**Table of formation energies for crystals of space group C2/m that contain molybdenum**

Calculations with PBEsol in VASP 6.6.1 give the formation energies of the 9 crystals of space group C2/m that contain molybdenum shown in the table. The mean atomic mass column is derived from the formula of each crystal, not calculated.

| crystal | formation energy (eV/atom) | mean atomic mass (u) |
|---|---|---|
| W6Mo | −0.001 | 171.3 |
| NbWMo2 | −0.073 | 117.2 |
| WMo5 | −0.005 | 110.6 |
| In6FeMo | 0.300 | 105.1 |
| Ti2CuMo9 | −0.002 | 85.2 |
| HfMo4N5 | −0.693 | 63.2 |
| In3WMo2O12 | −1.842 | 50.7 |
| TiMoSi4 | −0.560 | 42.7 |
| TiAl4Mo | −0.318 | 42.0 |

Crystals with a higher mean atomic mass tend to have a higher formation energy as well. The trend does not hold for every pair. NbWMo2 has the higher mean atomic mass (117.2 u against 105.1 u), yet its formation energy is lower than that of In6FeMo (−0.073 eV/atom against 0.300 eV/atom). The highest formation energy in the table belongs to In6FeMo, with 0.300 eV/atom. The lowest belongs to In3WMo2O12, with −1.842 eV/atom.